What follows is a set of 9 crystals of space group P4/nmm, with the minimum optical phonon frequency, band gap and maximum zone-centre phonon frequency without LO shift of each worked out by calculation with PBEsol in GPAW.

```
crystal  min. optical phonon at Γ (cm⁻¹)  band gap (eV)  max. phonon at Γ, no LO shift (cm⁻¹)
LiBeP                              195.1          1.064                                624.92
NaAlSi                             110.4          0.000                                398.69
NbSiP                              107.6          0.000                                477.20
TiAl                               106.8          0.000                                280.54
CuMo                                76.2          0.000                                279.90
KLiTe                               68.4          2.490                                337.45
RbMgSb                              62.7          1.086                                258.90
CsLiTe                              48.5          2.240                                311.99
CsNaSe                             −84.1          1.343                                204.74
```

If the table is split in two, the 3 crystals that contain lithium average 1.931 eV in band gap, while the remaining ones average 0.405 eV. Where the minimum optical phonon frequency is higher, the band gap is usually smaller. The trend is not without exceptions. The minimum optical phonon frequency of LiBeP is higher than that of TiAl, 195.1 cm⁻¹ compared with 106.8 cm⁻¹, but the band gap of LiBeP is larger: 1.064 eV against 0.000 eV.

Where the table gives a negative phonon frequency, it is really reporting an imaginary one. The structure in this form is therefore not stable.